A look at refractive indices at 589 nm with excitons in crystals of space group R3

For 11 crystals of space group R3, the refractive indices at 589 nm with excitons listed here come from calculations with HSE06+BSE, carried out in VASP. Before these calculations, the crystal structures had been relaxed with a different method, r2SCAN. The mean atomic mass shown alongside follows from the formula alone and is not a calculated result.

```
crystal,"refractive index at 589 nm, with excitons",mean atomic mass (u)
HfZn2SiO6,2.017,43
CaMgSn2O6,2.039,40
TiZn2SnO6,2.292,39
Zn2SiSnO6,2.002,37
MgTiZnSnO6,2.195,35
Mg2GeSnO6,1.954,34
AlGa3O6,1.984,33
SrCaTi2O6,2.198,32
Mg2TiSnO6,2.120,31
Al3GaO6,1.854,25
SiBPN4,2.025,18
```

In this set of crystals, the refractive index at 589 nm with excitons does not appear to depend in any clear way on the mean atomic mass. Among the 4 entries that contain titanium, the mean refractive index at 589 nm with excitons is 2.201, while for the others it is 1.982. Of all the crystals listed, TiZn2SnO6 has the highest refractive index at 589 nm with excitons, namely 2.292, and Al3GaO6 the lowest, namely 1.854.

Calculations like these do not establish that every crystal listed can be made, and some exist only as theoretical proposals.